Crystals of space group P3m1: elastic constant C12 and volume per atom

The calculations used PBEsol as implemented in GPAW 26.7.0. They were carried out for 11 crystals of space group P3m1. The table gives the resulting elastic constant C12 and volume per atom. Unlike the other columns, the mean atomic mass is fixed by the formula.

| crystal | mean atomic mass (u) | C12 (GPa) | volume per atom (Å³) |
|---|---|---|---|
| TaNbC | 95.29 | 158.5 | 13.701 |
| MgCd2AsP | 71.00 | 54.1 | 20.846 |
| MgZnSeS | 50.18 | 45.9 | 22.451 |
| MgZnCd2S4 | 55.34 | 49.7 | 22.750 |
| AlGa5As6 | 68.76 | 44.4 | 23.022 |
| AlTlAsP | 84.31 | 45.8 | 24.828 |
| LiInSe2 | 69.93 | 31.7 | 25.717 |
| ZnHg2Te2S | 125.64 | 36.2 | 29.079 |
| Sn2PbTe2Se | 129.80 | 22.2 | 29.997 |
| Mg2CdTe2Se | 82.53 | 32.3 | 31.011 |
| Mg2HgTe2Se | 97.23 | 32.8 | 31.236 |

No crystal in the table exceeds the elastic constant C12 of TaNbC, which is 158.5 GPa. None falls below that of Sn2PbTe2Se, which is 22.2 GPa. The volume per atom and the elastic constant C12 tend to move in opposite directions. This holds for most entries. Mg2HgTe2Se does not fit this pattern when set beside LiInSe2. Its volume per atom is larger, 31.236 Å³ against 25.717 Å³. Its elastic constant C12 is higher, 32.8 GPa against 31.7 GPa. Not every crystal listed has necessarily been made. Some exist only on paper. Calculations of this kind cannot decide the question.